Calculations with rSCAN in VASP 6.6.1 gave the degree of spin polarisation near the Fermi level, density of states near the Fermi level and maximum atomic spin moment of the 7 crystals that contain manganese in this table. Structures: relaxed with LDA before the calculations reported here. The mean atomic mass follows directly from the formula and is not a calculated value.

<table>
<tr><th>crystal</th><th>degree of spin polarisation (%)</th><th>DOS within 0.2 eV of the Fermi level (states/eV per atom)</th><th>max. spin moment of an atom (μB)</th><th>mean atomic mass (u)</th></tr>
<tr><td>MnHgTeSe (R-3m)</td><td>38</td><td>0.31</td><td>3.3</td><td>116</td></tr>
<tr><td>MnCdTeSe (R-3m)</td><td>7</td><td>0.43</td><td>4.2</td><td>93</td></tr>
<tr><td>MnGa2Co (Heusler)</td><td>11</td><td>0.37</td><td>3.4</td><td>63</td></tr>
<tr><td>MnCrGa2 (Heusler)</td><td>58</td><td>0.43</td><td>2.5</td><td>62</td></tr>
<tr><td>MnFe3 (P4/mmm)</td><td>38</td><td>0.64</td><td>2.5</td><td>56</td></tr>
<tr><td>ScMn2CrN (P4/mmm)</td><td>42</td><td>0.60</td><td>2.3</td><td>44</td></tr>
<tr><td>Mn2CrAlN (P4/mmm)</td><td>17</td><td>0.60</td><td>2.5</td><td>41</td></tr>
</table>

As a tendency, the degree of spin polarisation near the Fermi level is lower where the maximum atomic spin moment is larger. MnHgTeSe breaks this tendency: its maximum atomic spin moment is larger than that of Mn2CrAlN (3.3 μB against 2.5 μB), yet its degree of spin polarisation near the Fermi level is higher (38 % against 17 %). The largest maximum atomic spin moment belongs to MnCdTeSe, at 4.2 μB, and the smallest maximum atomic spin moment to ScMn2CrN, at 2.3 μB.